# Elastic constant C13 and formation energy of crystals that contain hafnium

The table below lists the elastic constant C13 and formation energy of 15 crystals that contain hafnium, all calculated with SevenNet-0 in SevenNet.

| crystal | structure | C13 (GPa) | formation energy (eV/atom) |
|---|---|---|---|
| Zr2HfSnO8 | P-42m | 128 | -2.94 |
| Ba3HfO5 | I4/mcm | 44 | -2.92 |
| BaSrHfSnO6 | P4/nmm | 84 | -2.82 |
| HfCd2SnO6 | R3 | 104 | -2.01 |
| Zr4HfC2O3 | R-3m | 150 | -1.86 |
| Hf2TiP2O | I4/mmm | 74 | -1.54 |
| ZrHf2CN2 | I4mm | 126 | -1.54 |
| ZrHfTaN3 | P3m1 | 266 | -1.48 |
| HfTa2Nb2N5 | I4mm | 227 | -1.21 |
| Hf2Ru2AsP | P-6 | 179 | -0.98 |
| HfMoCN | R3m | 157 | -0.83 |
| HfNiPtSi2 | I-4m2 | 192 | -0.77 |
| Hf3Co3Si2Ge | P-62m | 144 | -0.76 |
| ZrHfAl4C5 | R3m | 74 | -0.44 |
| HfTaIn2Si2 | P-3m1 | 93 | 0.16 |

The highest elastic constant C13 in the table belongs to ZrHfTaN3 (266 GPa), and the lowest to Ba3HfO5 (44 GPa). In this table the formation energy and the elastic constant C13 show no clear relation to each other. The 4 crystals that contain nitrogen have a mean elastic constant C13 of 194 GPa, while the others average 115 GPa.